Films with (100) faces: surface energy and mean nearest-neighbour distance

All 9 films with (100) faces in the table were run through SevenNet with SevenNet-l3i5 to obtain their surface energy and mean nearest-neighbour distance.

| crystal | crystal structure | film | surface energy (J/m²) | mean nearest-neighbour distance (Å) |
|---|---|---|---|---|
| TiO2(100) | C2/m | 5.8 Å | 0.4 | 1.86 |
| In5As4P(100) | I-4m2 | 8.7 Å | 0.4 | 2.64 |
| FeCoTe2(100) | Imm2 | 7.9 Å | 0.5 | 2.47 |
| VMnO4(100) | Cmmm | 6.4 Å | 0.8 | 1.83 |
| SrTiO3(100) | I4/mcm | 8.2 Å | 1.0 | 2.01 |
| TiSi(100) | Cmmm | 3.6 Å | 1.5 | 2.67 |
| ScAlO3(100) | C2/m | 10.6 Å | 1.5 | 1.90 |
| Co2NiSi6(100) | Immm | 5.7 Å | 1.5 | 2.31 |
| CoGe(100) | C2/m | 11.6 Å | 1.6 | 2.37 |

TiSi(100) has the largest mean nearest-neighbour distance of the set, 2.67 Å, while the smallest mean nearest-neighbour distance is that of VMnO4(100), 1.83 Å. Across these crystals, surface energy and mean nearest-neighbour distance do not follow each other in any evident way.